The table below lists 9 crystals with the rock-salt structure together with their lattice parameter a and density, all of which were calculated with PBE0 in VASP 6.6.1.

```
crystal  a (Å)  density (g/cm³)
PbTe     6.506              8.1
PbSe     6.170              8.1
CdSe     5.698              6.9
CdS      5.464              5.9
InPd     5.413              9.3
GaAs     5.318              6.4
PtSe     5.230             12.7
HfB      4.814             11.3
AlN      4.031              4.2
```

No clear trend emerges when the lattice parameter a is set against the density for the crystals listed here. The two ends of the table in density are PtSe, with 12.7 g/cm³, and AlN, with 4.2 g/cm³, the former having the highest density and the latter the lowest density.